Elastic constant C12, transverse speed of sound, effective hole mass and effective electron mass across crystals that contain sulfur

Elastic constant C12, transverse speed of sound, effective hole mass and effective electron mass, calculated with PBE+D4 in CP2K, for 6 crystals that contain sulfur. Values are below.

\begin{tabular}{lrrrr}
\hline
crystal & C12 (GPa) & transverse speed of sound (km/s) & hole mass (mₑ) & electron mass (mₑ) \\
\hline
La2Se2S (P-6m2) & 69 & 1.5 & 0.365 & 0.67 \\
CdS (zinc blende) & 52 & 1.8 & 0.279 & 0.12 \\
Zn3HgSe2S2 (P3m1) & 49 & 2.0 & 0.245 & 0.09 \\
ZnHgS2 (P-4m2) & 38 & 1.9 & 0.173 & 0.07 \\
Li2S (antifluorite) & 21 & 4.5 & 0.716 & 0.40 \\
Li4SeS (R-3m) & 18 & 3.6 & 0.625 & 0.43 \\
\hline
\end{tabular}

Elastic constant C12 runs from 18 GPa for Li4SeS up to 69 GPa for La2Se2S. Trend: higher elastic constant C12, lower transverse speed of sound. It holds for most rows, not all. One case that does not fit: Zn3HgSe2S2 against ZnHgS2. The elastic constant C12 of Zn3HgSe2S2 is higher (49 GPa against 38 GPa). Its transverse speed of sound is higher (2.0 km/s against 1.9 km/s).